Comparing elastic constant C44, elastic constant C12 and Young's modulus across crystals that contain scandium

We use MACE 0.3.16 with MACE-MPA-0 to calculate the elastic constant C44, elastic constant C12 and Young's modulus of 14 crystals that contain scandium. The table shows the results.

```
crystal                C44 (GPa)  C12 (GPa)  Young's modulus (GPa)
Sc3AlN4 (R-3m)            138.70        124                    362
Sc4GaN5 (I4/m)            149.07        119                    323
Sc5PN4 (R-3m)             119.91         75                    282
YScIn2N4 (R-3m)            64.97         95                    191
YScGa2O6 (R3)              58.61        131                    175
Sc2TiInO6 (R3)             62.18        127                    165
ScBS3 (I-4m2)              27.84         81                    123
Sc2GaCo (P4/mmm)           59.35         60                    120
ScFeAu2O4 (P-3m1)          23.30         77                    113
Sc2PCl3 (P4/mmm)           17.00         29                     82
Sc2CoPb (P4/mmm)           24.10         27                     81
ScAlAu (half-Heusler)      21.09         54                     58
CaMg4Sc (P-6m2)            15.71         22                     50
Sc4Sb2O (I4/mmm)            3.35         63                     48
```

The highest Young's modulus we find is that of Sc3AlN4, 362 GPa, and the lowest Young's modulus is that of Sc4Sb2O, 48 GPa. Most crystals follow one pattern here: the higher the Young's modulus, the higher the elastic constant C44. Sc3AlN4 does not follow this trend. Its Young's modulus is higher than that of Sc4GaN5 (362 GPa against 323 GPa), but its elastic constant C44 is lower (138.70 GPa against 149.07 GPa). The mean Young's modulus is 290 GPa for the 4 crystals that contain nitrogen, compared with 102 GPa for the rest of the table.